The following table summarizes calculated maximum atomic spin moment and band gap for 6 crystals of three elements. The calculations employed BLYP as implemented in SIESTA. All calculations were performed on structures previously relaxed at the r2SCAN level.

```
crystal,max. spin moment of an atom (μB),band gap (eV)
Ti2CoW (P4/mmm),0.0,0.0
TiNbO4 (I-4m2),0.4,0.0
TiNiO3 (R-3),1.5,1.0
NiWO4 (P2/c),1.6,0.6
NaCrS2 (R-3m),2.9,1.2
TiMnO3 (R3c),4.3,1.2
```

A larger band gap is, for the most part, accompanied by a larger maximum atomic spin moment. A counterexample is given by TiNiO3 and NiWO4. With a band gap of 1.0 eV, TiNiO3 exceeds NiWO4 (0.6 eV) in this respect, but its maximum atomic spin moment, 1.5 μB, is smaller than the 1.6 μB found for NiWO4.